Calculated minimum direct gap, ionisation energy and electron affinity for films that contain oxygen

This table covers 6 films that contain oxygen. Listed are minimum direct gap, ionisation energy and electron affinity, calculated at the PBEsol+D3(BJ) level with VASP 6.6.1. Before the calculations, each structure was relaxed with r2SCAN.

```
crystal         crystal structure    film  minimum direct gap (eV)  ionisation energy (eV)  electron affinity (eV)
SnSiO4(010)                  Cmmm  12.9 Å                    1.663                   7.288                    5.66
LaSO(110)                    Cmce  13.4 Å                    1.771                   3.579                    1.89
MgZnO2(010)                Pmc2_1  22.4 Å                    1.617                   5.038                    3.42
La2SO2(10-11)               P-3m1   6.2 Å                    3.121                   4.831                    1.80
CaLaAlO4(100)                I4mm   9.3 Å                    2.771                   4.413                    1.68
CaSb2O6(11-20)              P-31m  10.6 Å                    1.920                   7.169                    5.25
```

Ionisation energy generally follows electron affinity: crystals whose electron affinity is larger mostly have a higher ionisation energy. An exception: LaSO(110) has an electron affinity of 1.89 eV against 1.80 eV for La2SO2(10-11), so the larger value, but an ionisation energy of 3.579 eV against 4.831 eV, which is lower. The 3 crystals that contain lanthanum have a mean electron affinity of 1.79 eV. The others average 4.78 eV.